### Gap between filled and empty levels and maximum atomic spin moment across point defects in crystals that contain oxygen

This brief covers 8 point defects in crystals that contain oxygen. For each, it gives gap between filled and empty levels and maximum atomic spin moment. The values come from DD-r2SCANH calculations run in the unnamed code. Before these calculations, each structure was relaxed with HSE06.

| crystal | crystal structure | defect | gap between filled and empty levels (eV) | max. spin moment of an atom (μB) |
|---|---|---|---|---|
| GeO2 | P3_121 | Fe-doped, cell of 27 atoms | 3.9 | 3.49 |
| NbGaO4 | C2/m | 25% Zn | 2.8 | 0.79 |
| LaVO4 | P2_1/c | Ti-doped, cell of 24 atoms | 3.5 | 0.77 |
| HfSiO4 | I4_1/amd | Ir-doped, cell of 48 atoms | 3.4 | 0.61 |
| In2O3 | R-3c | P-doped, cell of 30 atoms | 1.5 | 0.55 |
| MoBi6O12 | R-3 | Ge-doped, cell of 57 atoms | 2.2 | 0.51 |
| Sr2SnO4 | Cmce | P-doped, cell of 28 atoms | 2.5 | 0.50 |
| ZrSiO4 | I4_1/amd | Bi-doped, cell of 48 atoms | 2.7 | 0.18 |

Sorting by maximum atomic spin moment roughly sorts by gap between filled and empty levels too. The crystals with a larger maximum atomic spin moment mostly show a larger gap between filled and empty levels. Not every pair fits. For P-doped In2O3, the maximum atomic spin moment is 0.55 μB, larger than the 0.18 μB of Bi-doped ZrSiO4. Its gap between filled and empty levels of 1.5 eV is smaller than the 2.7 eV of Bi-doped ZrSiO4. At the top of the maximum atomic spin moment range is Fe-doped GeO2, with 3.49 μB. At the bottom is Bi-doped ZrSiO4, with 0.18 μB.